For 13 crystals with the wurtzite structure we compute the minimum direct gap and lattice parameter a with r2SCAN+rVV10, using VASP 6.6.1, and collect the results in the table below.

```
crystal  minimum direct gap (eV)  a (Å)
SnSe                         0.8  5.039
CdTe                         1.2  4.607
AlSb                         1.4  4.347
CdSe                         1.1  4.326
InAs                         0.2  4.293
SnO                          1.5  4.112
AlAs                         2.3  3.997
ZnSe                         1.9  3.981
BeS                          5.6  3.430
BAs                          2.4  3.362
GeC                          3.2  3.231
BP                           2.9  3.184
AlN                          4.9  3.102
```

For the lattice parameter a, SnSe marks the upper end of the table at 5.039 Å, and AlN marks the lower end at 3.102 Å. The table shows a general tendency for the lattice parameter a to drop as the minimum direct gap grows. CdTe and InAs depart from the trend. With a minimum direct gap of 1.2 eV, CdTe exceeds InAs (0.2 eV), yet the lattice parameter a of CdTe, 4.607 Å, is larger than that of InAs, 4.293 Å. A mean lattice parameter a of 4.449 Å characterizes the 3 crystals that contain selenium, compared with 3.767 Å for the others.